### Ionisation energy, electron affinity and band gap for a set of films that contain germanium

The ionisation energy, electron affinity and band gap were calculated for 7 films that contain germanium. The method is PBEsol. The program is ABINIT.

| crystal | crystal structure | film | ionisation energy (eV) | electron affinity (eV) | band gap (eV) |
|---|---|---|---|---|---|
| Mg2Ge(111) | antifluorite | 18.4 Å | 3.28 | 2.969 | 0.3 |
| MgTiAu2Ge2(11-20) | R3m | 4.3 Å | 4.59 | 4.359 | 0.2 |
| Sc2GeTe3Se(100) | Imm2 | 8.6 Å | 4.61 | 4.247 | 0.4 |
| Sc2GeS4(100) | I-4m2 | 7.8 Å | 4.70 | 4.093 | 0.6 |
| GeS(11-20) | R3m | 7.5 Å | 4.89 | 4.030 | 0.9 |
| Ge2SiN4(010) | P2_1/m | 4.6 Å | 6.06 | 5.525 | 0.5 |
| SiGeO4(001) | P2_1 | 7.0 Å | 8.09 | 5.112 | 3.0 |

The band gap and the ionisation energy tend to rise together. A larger band gap mostly goes with a higher ionisation energy. Compare Mg2Ge(111) and MgTiAu2Ge2(11-20). Mg2Ge(111) has a larger band gap, 0.3 eV against 0.2 eV. Yet its ionisation energy is lower, 3.28 eV against 4.59 eV. The band gap is largest for SiGeO4(001) (3.0 eV) and smallest for MgTiAu2Ge2(11-20) (0.2 eV).